### Computed net spin moment per atom and surface energy of selected films with (110) faces

The table below lists the net spin moment per atom and surface energy of 9 films with (110) faces, calculated with LDA in VASP.

```
crystal        crystal structure   film  net moment per atom (μB)  surface energy (J/m²)
MnCrGa2(110)             Heusler  8.2 Å                      1.11                   1.85
Fe2CoCu(110)                Pmmm  6.0 Å                      1.51                   2.65
MnRh(110)              CsCl type  8.4 Å                      1.87                   2.40
MnCo2Si(110)             Heusler  3.9 Å                      1.04                   2.58
Fe2CoNi(110)              P4/mmm  6.1 Å                      1.91                   2.50
Fe3NiB2(110)                Fmm2  3.5 Å                      0.99                   3.09
MnS(110)               rock salt  8.5 Å                      1.78                   1.02
Co2Ni2Pd(110)               I4mm  3.5 Å                      1.08                   2.58
SmBi(110)              rock salt  6.7 Å                      2.78                   0.90
```

Taken as a whole, the table shows a tendency for the surface energy to be lower in crystals whose net spin moment per atom is larger. Not every pair follows the pattern. For Fe2CoNi(110) and MnCrGa2(110), the net spin moments per atom are 1.91 μB and 1.11 μB, so Fe2CoNi(110) has the larger net spin moment per atom, yet the surface energies are 2.50 J/m² and 1.85 J/m², and the surface energy of Fe2CoNi(110) is the higher one.